### Computed elastic constant C44 and band gap of selected crystals with the half-Heusler structure

Listed below are 7 crystals with the half-Heusler structure together with their elastic constant C44 and band gap. All values were obtained from r2SCAN calculations performed in the unnamed code.

| crystal | C44 (GPa) | band gap (eV) |
|---|---|---|
| TiNiSi | 113.60 | 0.89 |
| TiPdSi | 88.41 | 0.87 |
| ScAuGe | 62.35 | 0.39 |
| ScAuSn | 62.25 | 0.23 |
| MnPtSb | 44.36 | 0.00 |
| LaPtBi | 28.13 | 0.00 |
| NbRuSi | 68.47 | 0.00 |

The mean band gap is 0.59 eV for the 3 crystals that contain silicon and 0.15 eV for the rest of the table. As a tendency, the band gap is larger for crystals whose elastic constant C44 is higher. NbRuSi and ScAuSn run against the tendency: with an elastic constant C44 of 68.47 GPa against 62.25 GPa, NbRuSi has the higher elastic constant C44, whereas its band gap, 0.00 eV against 0.23 eV, is smaller.